# Point defects in crystals that contain cadmium and their calculated maximum shift of a host atom and gap between filled and empty levels

The following table presents calculated values of the maximum shift of a host atom and gap between filled and empty levels for 12 point defects in crystals that contain cadmium. The calculations were performed in SIESTA 5.4.2 with PBE.

| crystal | crystal structure | defect | max. shift of a host atom (Å) | gap between filled and empty levels (eV) |
|---|---|---|---|---|
| ZnCd3S4 | P3m1 | Cd-on-Zn antisite, cell of 32 atoms | 0.159 | 1.39 |
| Zn2CdSeS2 | P3m1 | O interstitial, cell of 25 atoms | 0.663 | 0.84 |
| CdZnS2 | P3m1 | S vacancy (next to 1 Cd and 3 Zn), cell of 35 atoms | 0.941 | 1.60 |
| CdPb5TeS5 | Cm | Pb vacancy (site 5 of 5), cell of 23 atoms | 0.828 | 0.65 |
| CdO | rock salt | Cu interstitial, cell of 33 atoms | 0.385 | 0.00 |
| ZnCdO2 | P3m1 | Zn interstitial, cell of 37 atoms | 0.278 | 0.00 |
| Cd8Te3Se5 | Cm | Cd vacancy (site 7 of 8), cell of 31 atoms | 0.412 | 0.00 |
| Cd4SeS3 | P-43m | S-on-Se antisite, cell of 32 atoms | 0.088 | 1.00 |
| Zn2CdO3 | P3m1 | Zn vacancy (site 2 of 2), cell of 23 atoms | 0.249 | 0.00 |
| Cd4Te2SeS | P3m1 | Se vacancy, cell of 31 atoms | 0.973 | 0.82 |
| CdF2 | – | Cd vacancy, sheet, cell of 35 atoms | 0.305 | 0.00 |
| CdS | zinc blende | S vacancy, cell of 31 atoms | 0.550 | 1.72 |

For the crystals considered here, the gap between filled and empty levels and the maximum shift of a host atom vary largely independently of each other. The largest maximum shift of a host atom in the table belongs to the Se vacancy in Cd4Te2SeS, at 0.973 Å, while the smallest is that of the S-on-Se antisite in Cd4SeS3, at 0.088 Å. A mean maximum shift of a host atom of 0.738 Å is found for the 3 crystals that contain tellurium, compared with 0.402 Å for the rest of the table.